For 19 films that contain silicon, the ionisation energy, band gap and electron affinity below were computed with LDA using SIESTA 5.4.2. Each structure was first relaxed with PBEsol.

```
crystal          crystal structure             film  ionisation energy (eV)  band gap (eV)  electron affinity (eV)
SiGeO4(010)                 P2_1/c            8.6 Å                   8.573           2.80                     5.8
In2Si2O7(110)                 C2/m           10.4 Å                   7.539           2.09                     5.4
SiO2(0001)                  P3_121            5.5 Å                   8.572           3.49                     5.1
Si3GeC2(100)                  Imm2            9.4 Å                   5.403           0.52                     4.9
SiGe5C6(10-10)                P31m            4.8 Å                   5.029           0.16                     4.9
CdCu2SiTe4(100)              I-42m           12.2 Å                   5.260           0.50                     4.8
Si2GeN4(010)                P2_1/m            5.9 Å                   6.353           1.60                     4.7
Al4SiO8(001)                  C2/m            7.4 Å                   6.954           2.31                     4.6
Si3Ge2C(11-20)                P3m1            3.6 Å                   5.016           0.53                     4.5
ZnSiN2(11-20)                 R-3m            5.6 Å                   5.533           1.31                     4.2
MgSiP2(010)                 Pna2_1           12.1 Å                   5.608           1.64                     4.0
Si5Sn(100)                   I-4m2  7.9 Å, H-capped                   4.543           0.78                     3.8
MgSiO3(100)                   C2/m           10.3 Å                   6.763           3.03                     3.7
Si2GeSn(11-20)                 R3m  8.2 Å, H-capped                   4.700           1.09                     3.6
Si2Ge(11-20)                 P-3m1  7.8 Å, H-capped                   4.706           1.15                     3.6
CaAl2Si2(11-20)              P-3m1            8.3 Å                   3.810           0.33                     3.5
SiGe3(10-11)                  R-3m  3.4 Å, H-capped                   5.220           2.08                     3.1
Y2Si2O7(110)                  C2/m           16.1 Å                   6.542           4.27                     2.3
CsKSiF6(110)                 F-43m            6.1 Å                   7.937           7.11                     0.8
```

Of all entries, SiGeO4(010) has the highest ionisation energy, at 8.573 eV, while CaAl2Si2(11-20) has the lowest, at 3.810 eV. In most pairs of crystals, the one with the higher ionisation energy also has the larger band gap. The trend fails for Si3GeC2(100) against Si2Ge(11-20). With the higher ionisation energy (5.403 eV against 4.706 eV), Si3GeC2(100) has the smaller band gap (0.52 eV against 1.15 eV). For the 6 crystals that contain oxygen, the ionisation energy averages 7.490 eV. For the others it averages 5.317 eV.